We calculated entropy at 298 K and estimated Vickers hardness for 17 crystals of three elements. The method was PBEsol and the program was VASP 6.6.1. The results are collected in the table below.

```
crystal           entropy at 298 K (J/(K·mol of atoms))  estimated Vickers hardness (GPa)
AlIn4Sb5 (I-4m2)                                  42.98                               3.2
In4SbAs3 (P3m1)                                   41.01                               3.5
Al3InSb4 (P-4m2)                                  36.03                               4.0
In4SbP3 (I-42m)                                   35.66                               4.3
AlIn2As3 (P3m1)                                   35.48                               4.6
In4AsP3 (P-43m)                                   33.98                               4.6
GaInAs2 (R3m)                                     36.17                               4.9
GaIn3P4 (P-43m)                                   30.84                               5.5
AlIn2P3 (Imm2)                                    28.59                               5.5
Ga3SbAs2 (I-4m2)                                  35.19                               5.5
GaInP2 (P3m1)                                     29.77                               5.9
Ga4As3N (P-43m)                                   30.50                               6.6
Al3As2N (I-4m2)                                   23.26                               7.0
AlGa3P4 (P-4m2)                                   24.99                               7.7
Al2InN3 (P3m1)                                    14.74                              12.9
B6Sb5As (Cm)                                      19.89                              13.7
Al3InN4 (Cm)                                      13.64                              14.3
```

The highest estimated Vickers hardness in this set belongs to Al3InN4, and the lowest estimated Vickers hardness belongs to AlIn4Sb5. Their values are 14.3 GPa and 3.2 GPa. Compare the columns for estimated Vickers hardness and entropy at 298 K. Where the estimated Vickers hardness is higher, the entropy at 298 K is mostly lower.

Not every pair fits. Compare GaInAs2 (estimated Vickers hardness 4.9 GPa, entropy at 298 K 36.17 J/(K·mol of atoms)) with In4SbP3 (estimated Vickers hardness 4.3 GPa, entropy at 298 K 35.66 J/(K·mol of atoms)). The estimated Vickers hardness is higher for GaInAs2, and yet the entropy at 298 K is higher. Of the crystals in the table, 4 contain nitrogen. These have a mean estimated Vickers hardness of 10.2 GPa. The other crystals have a mean of 5.6 GPa.